The values in the table were not taken from experiment but calculated with RPBE in GPAW 26.7.0: they gave the density of states near the Fermi level and work function of 16 films that contain cobalt. Before these calculations, the crystal structures had been relaxed with PBEsol.

```
crystal          crystal structure                     film  DOS within 0.2 eV of the Fermi level (states/eV per atom)  work function (eV)
MnCoB4(110)                   Pmm2                    9.4 Å                                                      0.381               5.023
AlCo3Ag2(11-20)                  –   8 Å, Al at the surface                                                      0.719               4.154
CoIr2(0001)              CdI2 type                   19.1 Å                                                      1.250               5.235
Co3Pt2Si4(110)                   –  11 Å, Pt at the surface                                                      0.614               5.050
Co3Ru2(001)                      –   9 Å, Ru at the surface                                                      1.388               4.905
Al2CoRu(110)                P4/mmm                    8.2 Å                                                      0.931               4.647
Co3Ag2Pd(11-20)                  –   8 Å, Pd at the surface                                                      1.057               4.354
FeCoPt(100)                   Imm2                    5.3 Å                                                      1.011               4.351
AlCo2Ge(110)                     –   8 Å, Ge at the surface                                                      0.626               4.688
HfCo2Si2(100)               I4/mmm                    7.4 Å                                                      0.959               4.439
AlCo3B2(010)                     –  11 Å, Al at the surface                                                      0.639               2.966
CoB(001)                      Pnma                    7.8 Å                                                      0.701               4.676
TiAlCo2(110)                     –   8 Å, Ti at the surface                                                      0.920               4.498
AlCo3(111)              Cu3Au type                    4.1 Å                                                      1.080               4.201
Co3Cu2(001)                      –   9 Å, Cu at the surface                                                      0.950               4.385
CoSi2(111)                fluorite                   15.3 Å                                                      0.466               5.002
```

Reading down the column, we found the highest density of states near the Fermi level for Co3Ru2(001) (1.388 states/eV per atom) and the lowest density of states near the Fermi level for MnCoB4(110) (0.381 states/eV per atom). In this table, the density of states near the Fermi level and the work function showed no clear relation to each other. Taking only the 3 crystals that contain boron, we obtained a mean density of states near the Fermi level of 0.574 states/eV per atom, compared with 0.921 states/eV per atom for all others.